# Crystals of space group I4/mmm and their shear modulus, elastic constant C33 and volume per atom

The table contains 8 crystals of space group I4/mmm. For each crystal it shows the shear modulus, elastic constant C33 and volume per atom, calculated with PBEsol in Quantum ESPRESSO 7.5.

| crystal | shear modulus (GPa) | C33 (GPa) | volume per atom (Å³) |
|---|---|---|---|
| YC2 | 44.01 | 507.34 | 13.438 |
| Al2Os | 150.49 | 354.86 | 13.758 |
| InAu2 | 19.29 | 240.86 | 18.586 |
| ZrV2Co2 | 45.14 | 238.38 | 14.251 |
| YRu2Ge2 | 62.31 | 221.74 | 17.303 |
| Ca2PbN2 | 61.09 | 181.08 | 17.037 |
| AgAuSn | 25.27 | 135.11 | 19.610 |
| Cs2HgO2 | 9.38 | 58.82 | 27.483 |

In general, the volume per atom is smaller where the elastic constant C33 is higher, although there are exceptions. The tendency does not hold for InAu2 and Ca2PbN2. For InAu2, the elastic constant C33 is 240.86 GPa and the volume per atom is 18.586 Å³. For Ca2PbN2, they are 181.08 GPa and 17.037 Å³. So InAu2 has the higher elastic constant C33 but the larger volume per atom. Of all crystals in the table, Cs2HgO2 has the largest volume per atom and YC2 the smallest.